Table of crystals of three elements with bulk modulus, formation energy and density

The numbers below are calculated, not measured: bulk modulus, formation energy and density for 14 crystals of three elements, obtained with PET-OMat-S in UPET. Only the mean atomic mass is not a result of the calculations, since it is just the formula weight divided by the number of atoms.

| crystal | bulk modulus (GPa) | mean atomic mass (u) | formation energy (eV/atom) | density (g/cm³) |
|---|---|---|---|---|
| Si3Sn4C (Pmm2) | 61.85 | 71.39 | 0.422 | 4.80 |
| BaEuSi4 (P-3m1) | 54.76 | 66.94 | -0.419 | 4.81 |
| Co4RuSi10 (R-3m) | 162.20 | 41.18 | -0.408 | 5.14 |
| Ca2AuGe (Amm2) | 43.98 | 87.44 | -0.666 | 5.77 |
| Zn2HgTe3 (I-4m2) | 38.98 | 119.02 | -0.359 | 6.21 |
| ScInN2 (Amm2) | 177.97 | 46.95 | -0.806 | 6.33 |
| AlCoCu2 (Immm) | 149.62 | 53.25 | -0.134 | 7.42 |
| CrNiAs (Pmm2) | 96.34 | 61.87 | -0.078 | 7.59 |
| Ca2Hg3Ge (R-3m) | 48.76 | 125.76 | -0.295 | 8.26 |
| ScTaGa2 (Pmn2_1) | 114.35 | 91.34 | -0.352 | 8.38 |
| GePb4C3 (P-4m2) | 63.52 | 117.18 | 1.205 | 8.68 |
| HfNb7N8 (P2/m) | 278.21 | 58.81 | -1.053 | 8.74 |
| ZrPd7As2 (I4/mmm) | 138.20 | 98.60 | -0.550 | 9.68 |
| In2Co2Au (P3m1) | 99.13 | 108.90 | 0.090 | 10.43 |

Of all the entries, Zn2HgTe3 has the lowest bulk modulus (38.98 GPa), while HfNb7N8 has the highest (278.21 GPa). On the whole, bulk modulus and mean atomic mass move in opposite directions here. Where the bulk modulus is higher, the mean atomic mass is usually lower. GePb4C3 and Ca2AuGe go against the trend. The bulk modulus is higher for GePb4C3 (63.52 GPa versus 43.98 GPa), but the mean atomic mass of GePb4C3 (117.18 u) is higher than that of Ca2AuGe (87.44 u). The mean bulk modulus is 52.09 GPa for the 3 crystals that contain germanium and 124.69 GPa for all the others.